Reading a table of lattice parameter c, density and mean nearest-neighbour distance for crystals of space group C222 that contain sulfur

Here we look at 10 crystals of space group C222 that contain sulfur. For each one, the lattice parameter c, density and mean nearest-neighbour distance were computed with r2SCAN, using VASP, and the results are collected in the table. Keep in mind that such calculations cannot show whether every one of these crystals can be made, and some are known only on paper.

| crystal | c (Å) | density (g/cm³) | mean nearest-neighbour distance (Å) |
|---|---|---|---|
| Hg6Te4SeS | 6.43 | 7.7 | 2.73 |
| Cd6Te4SeS | 6.39 | 5.5 | 2.72 |
| Ge2BiSb3S8 | 7.76 | 4.9 | 2.70 |
| Mg6Te4SeS | 6.26 | 3.5 | 2.65 |
| Zr3HfS8 | 7.16 | 4.1 | 2.53 |
| ZrHfSn2S8 | 7.08 | 4.1 | 2.52 |
| Zn6Te4SeS | 5.94 | 5.4 | 2.52 |
| Zr2HfTiS8 | 7.08 | 4.0 | 2.47 |
| ZrHfTi2S8 | 7.01 | 3.9 | 2.44 |
| ZrTi3S8 | 6.93 | 3.2 | 2.41 |

For lattice parameter c, the table runs from 5.94 Å for Zn6Te4SeS up to 7.76 Å for Ge2BiSb3S8. Plotting lattice parameter c against mean nearest-neighbour distance for these crystals would give no clear trend. In Zn6Te4SeS 5.94 Å, Cd6Te4SeS 6.39 Å, Hg6Te4SeS 6.43 Å, a single element is replaced by the next one down its group each time, and the lattice parameter c goes up with each replacement. The 4 crystals that contain selenium have a mean lattice parameter c of 6.25 Å. For the others the mean is 7.17 Å.